The table lists the calculated band gap, electron affinity and surface energy of 8 films with (100) faces that contain antimony. All values were obtained with PBEsol in VASP.

```
crystal          crystal structure    film  band gap (eV)  electron affinity (eV)  surface energy (J/m²)
In5Sb2As3(100)               I-4m2   4.4 Å            0.9                     3.8                    0.4
Al5Sb2P3(100)                I-4m2   4.1 Å            1.1                     3.8                    0.6
AlGa4Sb5(100)                 Imm2   4.3 Å            1.0                     3.9                    0.5
Ga2InSbP2(100)               I-4m2   4.1 Å            0.8                     4.0                    0.5
Al3Ga2Sb5(100)                  C2  19.4 Å            0.5                     4.1                    0.8
Al2InSbAs2(100)               Imm2   8.4 Å            0.9                     4.1                    0.6
GaAlSb2(100)                 P-4m2  19.6 Å            0.5                     4.1                    0.6
Ga2InSb2P(100)               I-4m2   4.3 Å            0.3                     4.2                    0.4
```

In general, a larger band gap is accompanied by a smaller electron affinity. This trend is not followed by AlGa4Sb5(100) and In5Sb2As3(100). For AlGa4Sb5(100), the band gap is 1.0 eV and the electron affinity is 3.9 eV, while for In5Sb2As3(100) they are 0.9 eV and 3.8 eV. Thus the band gap of AlGa4Sb5(100) is larger, but its electron affinity is larger.